Defect formation energy, outward shift of the neighbours and maximum shift of a host atom of nitrogen vacancies in crystals that contain nitrogen

The table lists defect formation energy, outward shift of the neighbours and maximum shift of a host atom for 9 nitrogen vacancies in crystals that contain nitrogen. All values were calculated at the PBEsol level with Quantum ESPRESSO.

| crystal | crystal structure | defect | defect formation energy (eV) | mean outward shift of neighbours (Å) | max. shift of a host atom (Å) |
|---|---|---|---|---|---|
| Zr2HfN3 | I4/mmm | N vacancy (next to 4 Hf and 2 Zr), cell of 29 atoms | 3.6 | 0.1 | 0.063 |
| GaAl3N4 | Pm-3m | N vacancy (next to 6 Al), cell of 31 atoms | 5.8 | 0.0 | 0.029 |
| ZrTiN2 | P-6m2 | N vacancy, cell of 35 atoms | 3.2 | 0.1 | 0.146 |
| AlGaInN3 | Imm2 | N vacancy (next to 2 Ga and 2 In), cell of 29 atoms | 2.4 | 0.0 | 0.216 |
| ZnGeN2 | R-3m | N vacancy, cell of 27 atoms | 2.1 | -0.1 | 0.224 |
| Hf4CN3 | R-3m | N vacancy (site 2 of 2), cell of 31 atoms | 3.6 | 0.0 | 0.043 |
| YSc2N3 | P4/mmm | N vacancy (next to 4 Sc and 2 Y), cell of 47 atoms | 3.2 | 0.1 | 0.105 |
| Sc5AlN6 | P2/m | N vacancy (site 3 of 4), cell of 23 atoms | 3.5 | 0.1 | 0.113 |
| Sc3AlN4 | Pm-3m | N vacancy (next to 2 Al and 4 Sc), cell of 31 atoms | 3.3 | 0.1 | 0.126 |

The highest defect formation energy in the table is that of the N vacancy in GaAl3N4 (5.8 eV), the lowest that of the N vacancy in ZnGeN2 (2.1 eV). Crystals with a higher defect formation energy tend to have a smaller maximum shift of a host atom. The tendency does not hold for the N vacancy in Sc3AlN4 compared with the N vacancy in YSc2N3. Although the N vacancy in Sc3AlN4 has the higher defect formation energy (3.3 eV, against 3.2 eV for the N vacancy in YSc2N3), its maximum shift of a host atom of 0.126 Å is larger than the 0.105 Å of the N vacancy in YSc2N3. The defects are neutral. Their energies refer to atoms exchanged with the pure elements.